# Table of ionisation energy and band gap for films with (110) faces

The following table gives the ionisation energy and band gap for 14 films with (110) faces. The values are results of HSE03 calculations run in VASP 6.6.1. Structural relaxation had been performed separately, with r2SCAN, before the values reported here were computed.

| crystal | crystal structure | film | ionisation energy (eV) | band gap (eV) |
|---|---|---|---|---|
| TlPbI3(110) | Cmcm | 8.7 Å | 6.38 | 3.1 |
| Ga3AsN2(110) | Cmc2_1 | 10.3 Å | 5.77 | 1.9 |
| ZrSnS4(110) | Imma | 10.3 Å | 6.68 | 1.8 |
| CuInS2(110) | I-42d | 5.8 Å | 5.80 | 1.7 |
| AlP(110) | zinc blende | 9.7 Å | 6.08 | 1.6 |
| InSb(110) | zinc blende | 4.6 Å | 5.09 | 1.5 |
| BSb(110) | zinc blende | 3.7 Å | 5.24 | 1.3 |
| Sn4PbSe5(110) | I4/mmm | 6.0 Å | 4.31 | 1.1 |
| GaCuTe2(110) | I-42d | 6.4 Å | 5.39 | 0.9 |
| BAs(110) | zinc blende | 15.2 Å | 5.42 | 0.8 |
| ZrCoBi(110) | half-Heusler | 4.4 Å | 4.04 | 0.6 |
| ZnSnSb2(110) | I-42d | 8.9 Å | 4.77 | 0.4 |
| Si2GeC(110) | I-42d | 8.8 Å | 4.94 | 0.2 |
| ZnO(110) | rock salt | 4.5 Å | 5.45 | 0.2 |

As a rule, though not without exceptions, a higher ionisation energy is accompanied by a larger band gap. The trend does not hold for all pairs. The ionisation energy of ZnO(110) is higher than that of Sn4PbSe5(110) (5.45 eV against 4.31 eV), but its band gap is smaller (0.2 eV against 1.1 eV).